## Calculated maximum atomic spin moment and density of states near the Fermi level of films with (110) faces

The table lists the maximum atomic spin moment and density of states near the Fermi level of 9 films with (110) faces. All values were calculated with PBEsol in Quantum ESPRESSO 7.5. Relaxation of the structures was done first, with PBE.

```json
[
  {"crystal": "TiCo(110)", "crystal structure": "CsCl type", "film": "10.5 Å", "max. spin moment of an atom (μB)": 0.538, "DOS within 0.2 eV of the Fermi level (states/eV per atom)": 0.92},
  {"crystal": "LiMnNi(110)", "crystal structure": "–", "film": "8 Å, Li at the surface", "max. spin moment of an atom (μB)": 3.498, "DOS within 0.2 eV of the Fermi level (states/eV per atom)": 0.71},
  {"crystal": "MnGa(110)", "crystal structure": "P4/mmm", "film": "13.4 Å", "max. spin moment of an atom (μB)": 3.247, "DOS within 0.2 eV of the Fermi level (states/eV per atom)": 0.62},
  {"crystal": "AlFe2Sn(110)", "crystal structure": "–", "film": "8 Å, Sn at the surface", "max. spin moment of an atom (μB)": 2.333, "DOS within 0.2 eV of the Fermi level (states/eV per atom)": 0.96},
  {"crystal": "FeNi(110)", "crystal structure": "–", "film": "9 Å, Fe at the surface", "max. spin moment of an atom (μB)": 2.958, "DOS within 0.2 eV of the Fermi level (states/eV per atom)": 0.86},
  {"crystal": "MnFeNi(110)", "crystal structure": "–", "film": "8 Å, Fe at the surface", "max. spin moment of an atom (μB)": 3.671, "DOS within 0.2 eV of the Fermi level (states/eV per atom)": 1.10},
  {"crystal": "AlFe(110)", "crystal structure": "–", "film": "8 Å, Al at the surface", "max. spin moment of an atom (μB)": 2.140, "DOS within 0.2 eV of the Fermi level (states/eV per atom)": 0.98},
  {"crystal": "MnNi(110)", "crystal structure": "P4/mmm", "film": "12.5 Å", "max. spin moment of an atom (μB)": 3.603, "DOS within 0.2 eV of the Fermi level (states/eV per atom)": 0.58},
  {"crystal": "MnNi2(110)", "crystal structure": "–", "film": "8 Å, Ni at the surface", "max. spin moment of an atom (μB)": 3.732, "DOS within 0.2 eV of the Fermi level (states/eV per atom)": 1.14}
]
```

The maximum atomic spin moment ranges from 0.538 μB for TiCo(110) to 3.732 μB for MnNi2(110). Sorting by the maximum atomic spin moment does not sort the density of states near the Fermi level in any clear way.